Below are calculated values of the band gaps for 14 crystals of space group C2/c. The method is PBE, and the program is GPAW 26.7.0. The mean atomic mass depends only on the formula, not on the calculations.

```
crystal   band gap (eV)  mean atomic mass (u)
Al2Ni             0.000                 37.55
Hg2As3I           0.664                125.47
CsBiO2            2.329                 93.47
Hf2TiN3           0.000                 74.48
ZrTaNbN3          0.000                 67.85
TiSi2O6           3.401                 22.23
Cr2F5             0.280                 28.43
Ta3NbC4           0.000                 85.47
TaAgO3            2.041                 67.36
KSbS2             1.610                 56.24
LiAuS2            0.305                 67.01
KCrS2             0.211                 38.80
Co2Ir             0.000                103.36
Li5GeP3           0.000                 22.25
```

In this table, the mean atomic mass and the band gap show no clear relation.